## Point defects in crystals that contain sulfur: outward shift of the neighbours, defect formation energy and gap between filled and empty levels

Here are 11 point defects in crystals that contain sulfur, each with its outward shift of the neighbours, defect formation energy and gap between filled and empty levels as calculated by optB88-vdW. The calculations were run in CP2K 2026.2.

\begin{tabular}{lrrrrr}
\hline
crystal & crystal structure & defect & mean outward shift of neighbours (Å) & defect formation energy (eV) & gap between filled and empty levels (eV) \\
\hline
WMoTeS3 & P3m1 & S-on-Te antisite, cell of 24 atoms & 0.0 & -2.0 & 0.40 \\
Li3NbTe2S2 & Cmm2 & S-on-Te antisite, cell of 32 atoms & -0.3 & -1.2 & 1.15 \\
TaReMo2S8 & Pmm2 & Ta-on-Mo antisite (site 2 of 2), cell of 24 atoms & 0.0 & -0.7 & 0.00 \\
Sb4Te2Se3S & Cm & Te-on-Se antisite (site 1 of 3), cell of 30 atoms & 0.1 & 0.3 & 0.23 \\
PdSeS & P2\_1/c & Pd-on-Se antisite, cell of 24 atoms & -0.1 & 1.0 & 0.00 \\
PtSnSe2S2 & P3m1 & Pt-on-Se antisite (next to 3 Pt), cell of 24 atoms & -0.2 & 1.1 & 0.00 \\
SnS2 & P6\_3mc & S vacancy (site 2 of 2), cell of 23 atoms & -0.1 & 1.4 & 0.74 \\
Zn2Hg2SeS3 & P3m1 & S vacancy (next to 1 Hg and 3 Zn), cell of 31 atoms & -0.2 & 2.0 & 0.02 \\
Pb3Se2S & Immm & Se-on-Pb antisite (site 2 of 2), cell of 30 atoms & -0.1 & 2.3 & 0.31 \\
PtSnS4 & P-3m1 & S vacancy (next to 3 Pt), cell of 23 atoms & 0.0 & 2.4 & 0.33 \\
Zn3HgS4 & Pm & Zn vacancy (site 3 of 3), +2\% biaxial strain in the (010) plane, cell of 31 atoms & -0.1 & 3.7 & 0.00 \\
\hline
\end{tabular}

The defect formation energy does not appear to follow the gap between filled and empty levels in any clear way for this set of crystals.

All defects are treated as neutral, with energies given for atoms exchanged with the pure elements.